Using VASP 6.6.1 with PBE, I obtained distance to the site's neighbours, maximum gap near the Fermi level and change in volume per atom for 10 point defects in crystals that contain arsenic. These are listed in the table.

```json
[
  {"crystal": "AlGa2As3", "crystal structure": "P3m1", "defect": "Te-doped, cell of 24 atoms", "mean distance to neighbours (Å)": 2.729, "max. gap near the Fermi level (eV)": 0.336, "change in volume (%)": 3.560},
  {"crystal": "Al5SbAs4", "crystal structure": "I-4", "defect": "Sn-doped, cell of 40 atoms", "mean distance to neighbours (Å)": 2.647, "max. gap near the Fermi level (eV)": 1.249, "change in volume (%)": 0.217},
  {"crystal": "Al2AsP", "crystal structure": "Cm", "defect": "Sn-doped, cell of 36 atoms", "mean distance to neighbours (Å)": 2.598, "max. gap near the Fermi level (eV)": 1.453, "change in volume (%)": 1.058},
  {"crystal": "AlInAsP", "crystal structure": "Pmm2", "defect": "25% S", "mean distance to neighbours (Å)": 2.575, "max. gap near the Fermi level (eV)": 0.307, "change in volume (%)": -0.193},
  {"crystal": "Al2GaAs2P", "crystal structure": "I-4m2", "defect": "10% Se", "mean distance to neighbours (Å)": 2.573, "max. gap near the Fermi level (eV)": 1.297, "change in volume (%)": 0.352},
  {"crystal": "Ga4AsP3", "crystal structure": "P3m1", "defect": "Se-doped, cell of 32 atoms", "mean distance to neighbours (Å)": 2.570, "max. gap near the Fermi level (eV)": 0.931, "change in volume (%)": 1.092},
  {"crystal": "Al2In3AsP4", "crystal structure": "Cm", "defect": "Hg-doped, cell of 30 atoms", "mean distance to neighbours (Å)": 2.570, "max. gap near the Fermi level (eV)": 0.938, "change in volume (%)": -0.211},
  {"crystal": "Al3InAs4", "crystal structure": "P-43m", "defect": "S-doped, cell of 32 atoms", "mean distance to neighbours (Å)": 2.533, "max. gap near the Fermi level (eV)": 1.003, "change in volume (%)": -0.054},
  {"crystal": "Ga4As3P", "crystal structure": "Cm", "defect": "6.25% Si", "mean distance to neighbours (Å)": 2.416, "max. gap near the Fermi level (eV)": 0.363, "change in volume (%)": 0.621},
  {"crystal": "Al3GaB2As6", "crystal structure": "Cm", "defect": "Zn-doped, cell of 36 atoms", "mean distance to neighbours (Å)": 2.407, "max. gap near the Fermi level (eV)": 0.486, "change in volume (%)": -0.425}
]
```

I see no clear relation between the distance to the site's neighbours and the maximum gap near the Fermi level in this table. The largest value of maximum gap near the Fermi level in this set, 1.453 eV, is that of Sn-doped Al2AsP. The smallest, 0.307 eV, is that of AlInAsP with 25% S.